# Change in volume per atom and distance to the site's neighbours for point defects in crystals that contain tellurium

Below are the change in volume per atom and distance to the site's neighbours of 12 point defects in crystals that contain tellurium, each obtained from a PBE+D3(BJ) calculation in GPAW.

\begin{tabular}{lrrrr}
\hline
crystal & crystal structure & defect & change in volume (\%) & mean distance to neighbours (Å) \\
\hline
Te & P3\_221 & 3.7\% I, +1\% biaxial strain in the (0001) plane & 3.14 & 3.2160 \\
Sb2Te2Se & R-3m & 25\% I & 3.00 & 3.2062 \\
Bi2TeSe2 & R-3m & 14.3\% As & -1.37 & 3.0381 \\
GaInTeSe & P-6m2 & 12.5\% Bi & 1.79 & 2.8548 \\
IrTe2 & C2/m & 12.5\% Al, +0.75\% biaxial strain in the (11-20) plane & 1.18 & 2.7773 \\
PdTeSe & P3m1 & Br-doped, cell of 36 atoms & 0.90 & 2.7100 \\
WTeSe & Cm & Nb-doped, cell of 24 atoms & 0.62 & 2.7084 \\
WMoTeS3 & P3m1 & 16.7\% Cl & 0.92 & 2.5801 \\
VWTe2S2 & P3m1 & Br-doped, cell of 24 atoms & -0.98 & 2.5580 \\
Ga4Te3S & P3m1 & Fe-doped, −2\% biaxial strain in the (0001) plane, cell of 32 atoms & -0.83 & 2.5179 \\
WTeS & P3m1 & P-doped, cell of 36 atoms & -1.83 & 2.4351 \\
WMoTeSe3 & P3m1 & 16.7\% P & -1.52 & 2.4293 \\
\hline
\end{tabular}

For Te with 3.7% I the change in volume per atom is 3.14 %, the largest change in volume per atom listed. For P-doped WTeS it is −1.83 %, the smallest change in volume per atom listed. A larger distance to the site's neighbours mostly goes with a larger change in volume per atom in this table. Compare Bi2TeSe2 with 14.3% As and WMoTeS3 with 16.7% Cl: distance to the site's neighbours 3.0381 Å against 2.5801 Å, change in volume per atom −1.37 % against 0.92 %. Despite the larger distance to the site's neighbours, Bi2TeSe2 with 14.3% As has the smaller change in volume per atom. Averaged over the 5 crystals that contain tungsten, the change in volume per atom is −0.56 %. Averaged over the others, it is 1.12 %.